### Results for point defects in crystals that contain aluminium: change in volume per atom and distance to the site's neighbours

The table lists change in volume per atom and distance to the site's neighbours for 19 point defects in crystals that contain aluminium, calculated with MACE-MPA-0 in MACE 0.3.16.

| crystal | crystal structure | defect | change in volume (%) | mean distance to neighbours (Å) |
|---|---|---|---|---|
| Nb4Al3 | P6/mmm | Hf-doped, cell of 28 atoms | 0.604 | 3.1096 |
| Zn3Al5 | P2/m | 8.33% Mg | 1.255 | 2.8937 |
| Al7Ni | I4/mmm | 7.14% Ga | 0.578 | 2.8697 |
| AlSb | wurtzite | Sn-doped, cell of 36 atoms | 0.935 | 2.8412 |
| AlInSbAs | Pmm2 | 12.5% Cd | 1.308 | 2.7507 |
| LaAlSi | I4_1md | Pb-doped, cell of 30 atoms | 2.172 | 2.6617 |
| Hf2Al3Pd | R-3m | Au-doped, cell of 24 atoms | 0.448 | 2.6343 |
| AlCu | C2/m | Zn-doped, cell of 30 atoms | 0.806 | 2.6334 |
| AlGa2AsP2 | I-4m2 | Sn-doped, cell of 30 atoms | 1.213 | 2.5862 |
| AlIn5As6 | Cm | P-doped, cell of 24 atoms | -1.007 | 2.5586 |
| GaAlP2 | P3m1 | Cd-doped, cell of 36 atoms | 1.555 | 2.5526 |
| Al2Cu | antifluorite | Fe-doped, cell of 24 atoms | -0.340 | 2.4262 |
| Al3AsP2 | C222 | Ti-doped, cell of 24 atoms | 0.317 | 2.4146 |
| AlGa2PN2 | Cm | 12.5% Hg | 2.380 | 2.3097 |
| Al2Ga4P5N | C2 | 12.5% Ge | -0.201 | 2.2842 |
| Al3InC3 | P-6m2 | 8.33% Sn | 1.944 | 2.1925 |
| Al3GaO6 | R3 | 16.7% Sn | 6.275 | 2.1259 |
| Al5InN6 | P3m1 | 6.67% Ge | 1.373 | 1.9181 |
| GaAlN2 | Cm | 12.5% Si | -1.071 | 1.8039 |

Hf-doped Nb4Al3 shows the largest distance to the site's neighbours here (3.1096 Å), while GaAlN2 with 12.5% Si shows the smallest (1.8039 Å). Sorting by the distance to the site's neighbours gives no clear trend in the change in volume per atom.